### Computed Young's modulus and mean nearest-neighbour distance for crystals of space group R-3m

We ran rVV10 calculations in the unnamed plane-wave code for 13 crystals of space group R-3m. The table shows the resulting Young's modulus and mean nearest-neighbour distance.

```
crystal     Young's modulus (GPa)  mean nearest-neighbour distance (Å)
GeSnSb4Te8                  55.50                               3.0875
GeSe                        48.93                               2.6095
MnBr2                       27.91                               2.7020
Sb2Te2Se                    51.15                               3.0467
As2Te3                      58.88                               2.9247
Bi2Se2S                     55.51                               2.9256
As2Te2Se                    56.84                               2.8666
PbBi2Te2S2                  53.20                               3.0494
Sb2TeSe2                    55.73                               2.9406
ZnCN2                       86.47                               1.4775
Sb2Se2S                     58.50                               2.8607
Sc2GeTe4                    48.81                               2.9333
Bi2Te2Se                    49.64                               3.1116
```

The Young's modulus and the mean nearest-neighbour distance show no clear relation in this table. The mean nearest-neighbour distance is largest for Bi2Te2Se, with 3.1116 Å, and smallest for ZnCN2, with 1.4775 Å.